For 8 films that contain aluminium, the electron affinity, minimum direct gap and ionisation energy were calculated with PBEsol. The calculations were run in CP2K, and the results are collected in the table below. The crystal structures had been relaxed with PBE before these calculations.

```
crystal,crystal structure,film,electron affinity (eV),minimum direct gap (eV),ionisation energy (eV)
Al5Ga2N7(0001),–,"15 Å, Ga at the surface",2.7,2.409,4.9
Al2O3(100),C2/m,5.8 Å,2.9,4.102,7.0
ScAlGaN3(11-20),P3m1,6.1 Å,3.6,0.825,4.4
Al3GaPN3(11-20),P3m1,8.2 Å,3.6,0.979,4.6
GaAlN2(100),Pca2_1,11.0 Å,3.7,2.160,5.8
AlGa4Sb5(11-20),R3m,8.8 Å,4.0,0.886,4.6
AlAgO2(11-20),R-3m,8.7 Å,4.1,1.306,5.4
Ga3AlN4(11-20),P3m1,4.8 Å,4.3,1.308,5.6
```

The ionisation energy ranges from 4.4 eV for ScAlGaN3(11-20) to 7.0 eV for Al2O3(100). Where the minimum direct gap is larger, the ionisation energy is mostly higher too. Al5Ga2N7(0001) and Ga3AlN4(11-20) run against this tendency. Al5Ga2N7(0001) has the larger minimum direct gap (2.409 eV against 1.308 eV), yet its ionisation energy is lower (4.9 eV against 5.6 eV).